### Sheets that contain lanthanum and their energy above the bulk, layer spacing and mean nearest-neighbour distance

The energy above the bulk, layer spacing and mean nearest-neighbour distance given below for 8 sheets that contain lanthanum were obtained from PBE+D3(BJ) calculations performed with VASP.

| crystal | form | energy above the bulk (J/m²) | layer spacing (Å) | mean nearest-neighbour distance (Å) |
|---|---|---|---|---|
| LaBr2 | 3 layers | 0.257 | 6.88 | 3.0346 |
| LaZrBr2 | 2 layers | 0.336 | 9.81 | 2.9146 |
| LaYC2I2 | 2 layers | 0.257 | 10.56 | 2.3019 |
| LaScTe3 | 3 layers | 0.411 | 10.58 | 2.8844 |
| LaYGeI2 | 2 layers | 0.243 | 10.60 | 3.0581 |
| LaLuTe6 | 2 layers | 0.409 | 12.74 | 3.1097 |
| LaTe3 | 2 layers | 0.570 | 13.02 | 3.1677 |
| LaBiS2O | 2 layers | 0.696 | 13.91 | 2.5153 |

Across the table, the energy above the bulk is highest for LaBiS2O (0.696 J/m²) and lowest for LaYGeI2 (0.243 J/m²). The layer spacing and the energy above the bulk are positively correlated in this set, in that a larger layer spacing usually goes together with a higher energy above the bulk. LaYGeI2 and LaZrBr2 provide a counterexample. The layer spacing of LaYGeI2 is larger (10.60 Å against 9.81 Å), but the energy above the bulk of LaYGeI2 is lower (0.243 J/m² against 0.336 J/m²).